Using PBE+U in VASP, we calculated the band gap on the k-point mesh, volume per atom and maximum atomic spin moment of 16 crystals that contain fluorine, and the results are collected in the table below. A gap below 0.1 eV counts as zero.

| crystal | gap on the k-point mesh (eV) | volume per atom (Å³) | max. spin moment of an atom (μB) |
|---|---|---|---|
| NaMnBe3F9 (P-6c2) | 5.0 | 12.9 | 4.7 |
| BaYNiF7 (C2/c) | 4.6 | 14.6 | 1.8 |
| MnPbF4 (I4_1/a) | 4.3 | 16.0 | 4.7 |
| KCrNiF6 (Imma) | 3.8 | 15.4 | 2.9 |
| Rb3Mn2FeF9 (P6_3/mmc) | 3.4 | 16.4 | 4.7 |
| GaTlFeF6 (P4_2nm) | 3.3 | 15.3 | 3.8 |
| RbFe2F5 (Imma) | 3.0 | 16.7 | 3.8 |
| CrInTl2F6 (Fm-3m) | 2.3 | 18.7 | 3.0 |
| SrVFeF7 (C2) | 2.2 | 13.9 | 3.8 |
| MgCoF5 (C2/c) | 2.0 | 12.4 | 3.3 |
| CdFeAgF6 (P321) | 1.6 | 15.1 | 4.4 |
| Rb2MnCu3F10 (P-1) | 0.5 | 15.8 | 4.6 |
| TlNi2F6 (P4_2/mnm) | 0.0 | 13.8 | 1.8 |
| Rb4VCuF8 (P4/mmm) | 0.0 | 17.9 | 2.6 |
| NiSbO2F2 (C2/c) | 0.0 | 13.5 | 1.8 |
| CsTiFeF6 (Imma) | 0.0 | 17.2 | 3.8 |

There is no obvious pattern linking the maximum atomic spin moment to the volume per atom in this set. A mean volume per atom of 16.7 Å³ for the 4 crystals that contain rubidium compares with 14.9 Å³ for all the others.